# A survey of work function and density of states near the Fermi level in films with (11-20) faces that contain nitrogen

Listed below are 7 films with (11-20) faces that contain nitrogen together with their work function and density of states near the Fermi level, as calculated with LDA in GPAW 26.7.0. Before these calculations, all structures were relaxed with PBEsol.

| crystal | crystal structure | film | work function (eV) | DOS within 0.2 eV of the Fermi level (states/eV per atom) |
|---|---|---|---|---|
| TiVCN(11-20) | R3m | 8.8 Å | 4.1 | 0.42 |
| WN(11-20) | WC type | 14.2 Å | 4.8 | 0.49 |
| TaN(11-20) | WC type | 7.3 Å | 4.7 | 0.52 |
| Ca2N(11-20) | R-3m | 5.3 Å | 2.6 | 0.63 |
| WMoN(11-20) | R3m | 4.3 Å | 4.5 | 0.81 |
| NbN(11-20) | WC type | 4.4 Å | 4.1 | 0.85 |
| TaNbN2(11-20) | P-6m2 | 4.4 Å | 4.3 | 0.90 |

Knowing the work function of a crystal here tells us little about its density of states near the Fermi level, since the two do not appear to be related in any clear way. The density of states near the Fermi level is highest for TaNbN2(11-20) (0.90 states/eV per atom) and lowest for TiVCN(11-20) (0.42 states/eV per atom).